**Table of surface energy and minimum direct gap for films with (001) faces**

This page collects surface energy and minimum direct gap for 8 films with (001) faces. All values come from PBEsol calculations in FLEUR MaX-R8.1.

| crystal | crystal structure | film | surface energy (J/m²) | minimum direct gap (eV) |
|---|---|---|---|---|
| CsBr(001) | rock salt | 14.4 Å | 0.09 | 4.3 |
| RbCl(001) | rock salt | 9.8 Å | 0.12 | 4.9 |
| PbS(001) | rock salt | 5.9 Å | 0.18 | 1.5 |
| PbSe(001) | rock salt | 12.2 Å | 0.24 | 0.8 |
| PbTe(001) | rock salt | 9.7 Å | 0.27 | 0.8 |
| BaH2(001) | Pnma | 15.5 Å | 0.51 | 2.9 |
| CaO(001) | rock salt | 7.2 Å | 0.74 | 3.1 |
| MgO(001) | rock salt | 4.2 Å | 1.00 | 3.5 |

The minimum direct gap does not follow the surface energy in any clear way here. On average, the minimum direct gap comes to 1.0 eV for the 3 crystals that contain lead and to 3.7 eV for the rest.